# Volume per atom, density and formation energy of crystals that contain indium

Here we have 17 crystals that contain indium, and for each of them the volume per atom, density and formation energy as calculated with LDA. The calculations were run in SIESTA 5.4.2.

| crystal | volume per atom (Å³) | density (g/cm³) | formation energy (eV/atom) |
|---|---|---|---|
| AlIn4Sb5 (R3m) | 32.9 | 5.52 | -0.10 |
| GaIn2Sb3 (I-4m2) | 32.1 | 5.74 | -0.09 |
| GaInTe2 (P6_3mc) | 31.2 | 5.86 | -0.28 |
| AlGa2InSb4 (Pmm2) | 29.7 | 5.37 | -0.12 |
| Ga2In4Sb3P3 (Cm) | 27.2 | 5.38 | -0.13 |
| GaInAs2 (P3m1) | 25.2 | 5.51 | -0.24 |
| In5Au3Sn3Sb (Amm2) | 25.0 | 9.08 | -0.08 |
| InSe (Pnnm) | 24.9 | 6.46 | -0.52 |
| Ga2InAsP2 (Imm2) | 22.3 | 4.86 | -0.30 |
| Ga3In2P5 (R3m) | 22.0 | 4.49 | -0.29 |
| InAgS2 (R-3m) | 18.8 | 6.35 | -0.56 |
| InNi3Sn2 (P6/mmm) | 16.2 | 9.01 | -0.21 |
| ZrAlInNi2 (Cmmm) | 15.3 | 7.60 | -0.38 |
| InB4P5 (R3m) | 13.6 | 3.81 | -0.23 |
| GaInN2 (P-4m2) | 13.2 | 6.71 | -0.61 |
| ScAlIn2O6 (R3) | 11.1 | 5.96 | -2.88 |
| ScGaInN3 (P3m1) | 10.9 | 6.91 | -1.05 |

Of all the crystals listed, AlIn4Sb5 has the largest volume per atom (32.9 Å³) and ScGaInN3 the smallest (10.9 Å³). There is a tendency here: where the formation energy is higher, the volume per atom is mostly larger as well. InB4P5 does not fit this tendency: its formation energy is higher than that of InSe (-0.23 eV/atom against -0.52 eV/atom), yet its volume per atom is smaller (13.6 Å³ against 24.9 Å³). The 5 crystals that contain antimony have a mean volume per atom of 29.4 Å³, the others one of 18.7 Å³. The volumes from LDA are usually slightly smaller than measured ones, and the densities therefore slightly higher.